### Notes on crystals of two elements: band gap and bulk modulus

We look at 9 crystals of two elements in this table. The band gap and bulk modulus were calculated with Hartree–Fock, using the unnamed plane-wave code. Unlike the other columns, the mean atomic mass depends only on the formula.

| crystal | structure | mean atomic mass (u) | band gap (eV) | bulk modulus (GPa) |
|---|---|---|---|---|
| K2Te | antifluorite | 68.6 | 7.6 | 12.0 |
| Li2Te | antifluorite | 47.2 | 8.3 | 24.0 |
| AlSb | zinc blende | 74.4 | 6.6 | 60.3 |
| K2O | antifluorite | 31.4 | 9.9 | 32.3 |
| K2S | antifluorite | 36.8 | 8.6 | 17.7 |
| PbF2 | fluorite | 81.7 | 12.8 | 64.7 |
| SrF2 | fluorite | 41.9 | 18.4 | 68.5 |
| Li2O | antifluorite | 10.0 | 15.1 | 95.1 |
| Li2S | antifluorite | 15.3 | 10.4 | 40.0 |

The bulk modulus spans a range from 12.0 GPa for K2Te to 95.1 GPa for Li2O. Crystals with a larger band gap tend to have a higher bulk modulus as well. Compare K2S with AlSb. The band gap is 8.6 eV for K2S and 6.6 eV for AlSb. By the tendency, you would expect the opposite of what we find: the bulk modulus of K2S is lower, 17.7 GPa against 60.3 GPa.